The table below lists the entropy at 298 K and electronic permittivity of 15 crystals of three elements, all calculated with PBEsol in VASP.

| crystal | structure | entropy at 298 K (J/(K·mol of atoms)) | electronic relative permittivity |
|---|---|---|---|
| ZnBeTe2 | P-4m2 | 34 | 8.230 |
| YGaN2 | P3m1 | 21 | 6.998 |
| ZnBeS2 | R3m | 22 | 5.711 |
| Zr3HfO8 | I-42m | 19 | 5.481 |
| Sr2BrN | R-3m | 36 | 5.144 |
| YNbO4 | C2/c | 19 | 4.925 |
| YTaO4 | P2/c | 19 | 4.723 |
| LiInO2 | I4_1/amd | 22 | 4.411 |
| NaLi7Se4 | P-43m | 27 | 4.350 |
| SiGe3O8 | Immm | 13 | 4.120 |
| NaNbO3 | R-3 | 20 | 4.006 |
| LiGaO2 | R-3m | 16 | 3.734 |
| Cs4HF3 | Pm-3m | 44 | 2.681 |
| CsK3Br4 | Pm-3m | 53 | 2.614 |
| MgZn3F8 | Immm | 24 | 2.410 |

Sorting by entropy at 298 K leaves the electronic permittivity without a clear pattern. Averaged over the 7 crystals that contain oxygen, the entropy at 298 K is 18 J/(K·mol of atoms). For the others it is 33 J/(K·mol of atoms).